**A table of computed bulk modulus and lattice parameter a for crystals with the fluorite structure**

We report the bulk modulus and lattice parameter a of 8 crystals with the fluorite structure. All values were computed with PET-OMat-S in UPET.

```
crystal  bulk modulus (GPa)   a (Å)
ZrS2                 104.60  6.2632
NiGe2                107.88  5.7261
RuSi2                168.37  5.6783
CeO2                 173.83  5.4632
ZrO2                 235.59  5.1176
HfO2                 247.29  5.0712
TiO2                 243.82  4.8369
NbH2                 192.99  4.5793
```

A higher bulk modulus usually goes with a smaller lattice parameter a in this set. HfO2 and NbH2 run against this trend. HfO2 has the higher bulk modulus (247.29 GPa against 192.99 GPa). Yet its lattice parameter a is larger (5.0712 Å against 4.5793 Å). Along the series TiO2 243.82 GPa, ZrO2 235.59 GPa, HfO2 247.29 GPa, one element moves down its group. The bulk modulus does not change in one direction throughout. Among these crystals, the bulk modulus is highest for HfO2 (247.29 GPa). It is lowest for ZrS2 (104.60 GPa).